Here we have 12 crystals of space group R-3m. For each one, the density and mean nearest-neighbour distance were calculated with MACE-MPA-0 in MACE 0.3.16.

| crystal | density (g/cm³) | mean nearest-neighbour distance (Å) |
|---|---|---|
| B13C2 | 2.454 | 1.6309 |
| Li2Mn3CoO8 | 4.262 | 1.9573 |
| LiLaO2 | 4.100 | 1.9616 |
| CaTi4O8 | 3.444 | 2.0370 |
| TiOF | 4.554 | 2.0987 |
| Hf3TiN4 | 11.876 | 2.2270 |
| Al3Co | 4.099 | 2.5309 |
| ZrHfS4 | 6.004 | 2.5815 |
| KLaO2 | 4.544 | 2.5824 |
| AlW3 | 15.293 | 2.7303 |
| CdPbSe2 | 7.438 | 2.9439 |
| NdY | 5.729 | 3.6183 |

NdY has the largest mean nearest-neighbour distance here, 3.6183 Å. B13C2 has the smallest, 1.6309 Å. The density and the mean nearest-neighbour distance tend to move together. A higher density usually comes with a larger mean nearest-neighbour distance. There can be exceptions. Compare Hf3TiN4 with KLaO2. The density is 11.876 g/cm³ for Hf3TiN4 and 4.544 g/cm³ for KLaO2. The mean nearest-neighbour distance is 2.2270 Å for Hf3TiN4 and 2.5824 Å for KLaO2. So here the trend breaks, since the mean nearest-neighbour distance of Hf3TiN4 is smaller. Li2Mn3CoO8 and CaTi4O8 are another case. Compare the density first: 4.262 g/cm³ for Li2Mn3CoO8 and 3.444 g/cm³ for CaTi4O8. So Li2Mn3CoO8 has the higher density. Now the mean nearest-neighbour distance: 1.9573 Å for Li2Mn3CoO8 and 2.0370 Å for CaTi4O8. So the mean nearest-neighbour distance of Li2Mn3CoO8 is smaller, which goes against the tendency.